**Calculated elastic constant C33, effective hole mass and minimum optical phonon frequency for crystals of space group P3m1**

I ran PBE calculations in VASP for 14 crystals of space group P3m1. The table gives their elastic constant C33, effective hole mass and minimum optical phonon frequency.

| crystal | C33 (GPa) | hole mass (mₑ) | min. optical phonon at Γ (cm⁻¹) |
|---|---|---|---|
| CaBe2CS | 200 | 0.50 | 174.6 |
| Si3Ge | 193 | 0.20 | 89.0 |
| MgCoO2 | 179 | 3.78 | 122.4 |
| YScN2 | 171 | 0.46 | 220.1 |
| Zn2BeSeS2 | 149 | 0.37 | 57.2 |
| Al4As3P | 148 | 0.30 | 59.5 |
| ScInPN | 133 | 0.33 | 91.7 |
| Al2In4As3P3 | 125 | 0.12 | 33.4 |
| Mg3Zn2CdS6 | 106 | 0.64 | 31.2 |
| YAlP2 | 104 | 1.31 | 60.1 |
| Cd2HgS3 | 86 | 0.14 | 27.5 |
| Zn2CdTe3 | 76 | 0.17 | 30.5 |
| Pb2SeS | 49 | 0.36 | 39.9 |
| CsAu3PCl | 9 | 0.33 | 15.7 |

CaBe2CS has the highest elastic constant C33 in the table, at 200 GPa. CsAu3PCl has the lowest, at 9 GPa. Crystals with a higher elastic constant C33 mostly have a higher minimum optical phonon frequency as well. It is a tendency, not a strict rule.

Si3Ge and YScN2 go against this. Si3Ge has the higher elastic constant C33, 193 GPa against 171 GPa. Yet its minimum optical phonon frequency is lower, 89.0 cm⁻¹ against 220.1 cm⁻¹. A further case is Zn2BeSeS2 next to ScInPN. The elastic constant C33 is 149 GPa for Zn2BeSeS2 and 133 GPa for ScInPN, which makes it higher for Zn2BeSeS2. The minimum optical phonon frequency of Zn2BeSeS2, at 57.2 cm⁻¹, is still lower than that of ScInPN, at 91.7 cm⁻¹.